We calculate the volume per atom and density of 15 crystals that contain oxygen. We use Tersoff and run the calculations in LAMMPS 22 Jul 2025. The table below shows the results. Mean atomic mass is a property of the formula. It is not an output of the calculations.

| crystal | mean atomic mass (u) | volume per atom (Å³) | density (g/cm³) |
|---|---|---|---|
| SiO2 (Imma) | 20.03 | 19.709 | 1.69 |
| SiO2 (Ima2) | 20.03 | 18.765 | 1.77 |
| SiO2 (I-4) | 20.03 | 16.733 | 1.99 |
| SiO2 (P6_322) | 20.03 | 16.502 | 2.02 |
| SiO2 (C2/c) | 20.03 | 15.980 | 2.08 |
| SiO2 (I-42d) | 20.03 | 15.937 | 2.09 |
| SiO2 (Cc) | 20.03 | 15.806 | 2.10 |
| SiO2 (C222_1) | 20.03 | 15.704 | 2.12 |
| SiO2 (P6_222) | 20.03 | 14.283 | 2.33 |
| SiO2 (P3_121) | 20.03 | 13.738 | 2.42 |
| SiO2 (P3_221) | 20.03 | 13.738 | 2.42 |
| ZnO (zinc blende) | 40.69 | 11.792 | 5.73 |
| ZnO (wurtzite) | 40.69 | 11.792 | 5.73 |
| BeO (zinc blende) | 12.51 | 7.415 | 2.80 |
| BeO (wurtzite) | 12.51 | 7.415 | 2.80 |

Group the crystals. Those that contain silicon (11 of them) average 2.09 g/cm³ in density. The remaining ones average 4.27 g/cm³. Crystals with a higher density mostly have a smaller volume per atom.

An exception is ZnO (zinc blende) against BeO (zinc blende): ZnO (zinc blende) has the higher density of the two (5.73 g/cm³ against 2.80 g/cm³), yet its volume per atom of 11.792 Å³ is larger than that of BeO (zinc blende) (7.415 Å³). The crystal ZnO (zinc blende) has the larger volume per atom, yet it is the denser one. Its atoms are heavier on average: 40.69 u against 12.51 u for BeO (zinc blende). Density is mean atomic mass over volume per atom, so the heavier atoms decide the matter.